# Results for point defects in crystals that contain carbon: maximum shift of a host atom and gap between filled and empty levels

For 7 point defects in crystals that contain carbon, the maximum shift of a host atom and gap between filled and empty levels were calculated with GFN1-xTB using tblite, and the results are given below.

| crystal | crystal structure | defect | max. shift of a host atom (Å) | gap between filled and empty levels (eV) |
|---|---|---|---|---|
| TiSi4C5 | R3m | Si-on-Ti antisite, cell of 40 atoms | 0.1 | 0.69 |
| Si5SnC6 | Pm | C vacancy (site 5 of 6), cell of 23 atoms | 0.3 | 0.00 |
| SiC | P6_3mc | C-on-Si antisite (site 1 of 2), +4.5% biaxial strain in the (0001) plane, cell of 32 atoms | 0.3 | 2.36 |
| Si4SnC5 | P3m1 | Si vacancy (site 2 of 4), cell of 39 atoms | 0.2 | 0.00 |
| Si5PbC6 | Pm | C vacancy (site 1 of 6), cell of 23 atoms | 0.7 | 0.00 |
| Si3GeC4 | P3m1 | C vacancy (site 4 of 4), cell of 31 atoms | 0.5 | 0.00 |
| Si4PbC5 | R3m | Pb interstitial, cell of 31 atoms | 1.5 | 1.03 |

The Pb interstitial in Si4PbC5 had the largest maximum shift of a host atom in the table (1.5 Å), and the Si-on-Ti antisite in TiSi4C5 had the smallest maximum shift of a host atom (0.1 Å). The maximum shift of a host atom showed no clear dependence on gap between filled and empty levels across the table.